We calculated the effective electron mass and band gap of 11 crystals that contain sodium with MS2, using GPAW. The table shows the results. All structures used here had first been relaxed with PBE. The mean atomic mass is taken from the formula, so it is not an output of the calculations.

| crystal | structure | electron mass (mₑ) | band gap (eV) | mean atomic mass (u) |
|---|---|---|---|---|
| RbNa3F4 | Pm-3m | 0.559 | 5.0 | 29 |
| RbNa3F4 | Imma | 0.561 | 5.1 | 29 |
| NaLiBrCl | R3m | 0.410 | 5.2 | 36 |
| K2Na2PBr | P4mm | 0.203 | 0.6 | 39 |
| NaLiTaNbO6 | R3 | 1.274 | 3.5 | 40 |
| NaLi4Ag3S4 | P-43m | 0.226 | 1.3 | 42 |
| Na3ICl2 | P-3m1 | 0.396 | 3.6 | 44 |
| Rb2Na2PBr | P4mm | 0.196 | 0.6 | 55 |
| Na2Sb2TeS3 | Cm | 0.236 | 1.0 | 64 |
| Na2BiSbTeS3 | Cm | 0.235 | 1.0 | 75 |
| Na2Tl2PBr | P4mm | 0.332 | 0.3 | 94 |

The effective electron mass of NaLiTaNbO6, 1.274 mₑ, is the largest value in the table, and that of Rb2Na2PBr, 0.196 mₑ, is the smallest. As a tendency, the band gap increases with the effective electron mass, so crystals with a larger effective electron mass mostly show a larger band gap. An exception is NaLiTaNbO6, whose effective electron mass of 1.274 mₑ is larger than that of NaLiBrCl (0.410 mₑ), while its band gap, 3.5 eV, is smaller than that of NaLiBrCl, 5.2 eV. Another exception is found for Na2Tl2PBr. With 0.332 mₑ, its effective electron mass is larger than the 0.226 mₑ of NaLi4Ag3S4, but its band gap (0.3 eV) is smaller than that of NaLi4Ag3S4 (1.3 eV).